**Calculated change in volume per atom, substitution energy and distance to the site's neighbours of gold-doped crystals**

We report here the change in volume per atom, substitution energy and distance to the site's neighbours of 12 gold-doped crystals, each calculated with PET-OMat-S+D3(BJ) in UPET.

| crystal | crystal structure | defect | change in volume (%) | substitution energy (eV) | mean distance to neighbours (Å) |
|---|---|---|---|---|---|
| SiC | zinc blende | Au-doped, cell of 54 atoms | 1.44 | 6.359 | 2.09 |
| MgZnGeO4 | Imma | Au-doped, cell of 28 atoms | 3.28 | 4.841 | 2.27 |
| ZnO | zinc blende | Au-doped, cell of 32 atoms | 1.79 | 4.483 | 2.29 |
| CdHgSeS | R3m | Au-doped, cell of 28 atoms | −0.83 | 1.930 | 2.54 |
| Zn2Sn2SbAs3 | C2 | Au-doped, cell of 32 atoms | 0.54 | 0.807 | 2.55 |
| Cd2SeS | P3m1 | Au-doped, cell of 36 atoms | −0.63 | 1.961 | 2.55 |
| TiPtGe | half-Heusler | Au-doped, cell of 24 atoms | 0.56 | 1.677 | 2.61 |
| InCdAgSe3 | Cm | Au-doped, cell of 36 atoms | −0.85 | 1.621 | 2.62 |
| MgCl2 | CdI2 type | Au-doped, cell of 27 atoms | 2.41 | 5.740 | 2.63 |
| Ti5Pd3Si8 | Pm | Au-doped, cell of 32 atoms | 0.94 | 1.479 | 2.65 |
| Rb2MnS2 | Ibam | Au-doped, cell of 30 atoms | 2.27 | 0.886 | 2.75 |
| PtI2 | P-1 | Au-doped, cell of 36 atoms | 0.43 | 0.259 | 2.76 |

- Of all entries, Au-doped PtI2 has the largest distance to the site's neighbours (2.76 Å) and Au-doped SiC the smallest (2.09 Å).
- There is a clear tendency for the substitution energy to be lower in crystals whose distance to the site's neighbours is larger.
- For Au-doped MgCl2 and Au-doped CdHgSeS, the trend does not hold: the distance to the site's neighbours is 2.63 Å for Au-doped MgCl2 and 2.54 Å for Au-doped CdHgSeS, whereas the substitution energy is 5.740 eV and 1.930 eV, respectively, so the substitution energy of Au-doped MgCl2 is higher.
- For Au-doped InCdAgSe3 and Au-doped MgCl2, the distance to the site's neighbours is nearly identical (2.62 Å, 2.63 Å), while the substitution energy differs clearly (1.621 eV, 5.740 eV).
- Separating the 3 crystals that contain zinc from the rest gives mean distances to the site's neighbours of 2.37 Å and 2.58 Å, respectively.

Only neutral defects are treated, and their energies correspond to atoms exchanged with the pure elements.